### Calculated maximum atomic spin moment, density of states near the Fermi level, distance to the site's neighbours and change in volume per atom of point defects in crystals that contain copper

Calculations with r2SCAN+rVV10 in the unnamed plane-wave code provide the maximum atomic spin moment, density of states near the Fermi level, distance to the site's neighbours and change in volume per atom of the 6 point defects in crystals that contain copper shown in the table below.

```
crystal    crystal structure                      defect  max. spin moment of an atom (μB)  DOS within 0.4 eV of the Fermi level (states/eV per atom)  mean distance to neighbours (Å)  change in volume (%)
CoNiCu2                   Cm  Al-doped, cell of 24 atoms                             1.959                                                      0.655                             2.52                 0.844
Co3CuN                 Pm-3m   B-doped, cell of 40 atoms                             1.664                                                      0.526                             1.88                 0.820
CuRh2Si              Heusler  Mn-doped, cell of 32 atoms                             3.912                                                      0.369                             2.54                 0.651
CuAu                  P4/mmm  Mn-doped, cell of 32 atoms                             4.249                                                      0.282                             2.76                 0.791
Al3NiCuPt                R3m  Fe-doped, cell of 24 atoms                             3.178                                                      0.457                             2.73                 0.814
Cu                       fcc                     12.5% V                             2.257                                                      0.476                             2.56                 5.156
```

- In general, the density of states near the Fermi level decreases as the maximum atomic spin moment increases, although the correspondence is not strict.
- One departure concerns Al-doped CoNiCu2 and B-doped Co3CuN. With a maximum atomic spin moment of 1.959 μB, Al-doped CoNiCu2 exceeds B-doped Co3CuN (1.664 μB), while its density of states near the Fermi level, at 0.655 states/eV per atom, is higher than that of B-doped Co3CuN, at 0.526 states/eV per atom.
- Within this set, the largest maximum atomic spin moment belongs to Mn-doped CuAu (4.249 μB), while the smallest maximum atomic spin moment is found for B-doped Co3CuN (1.664 μB).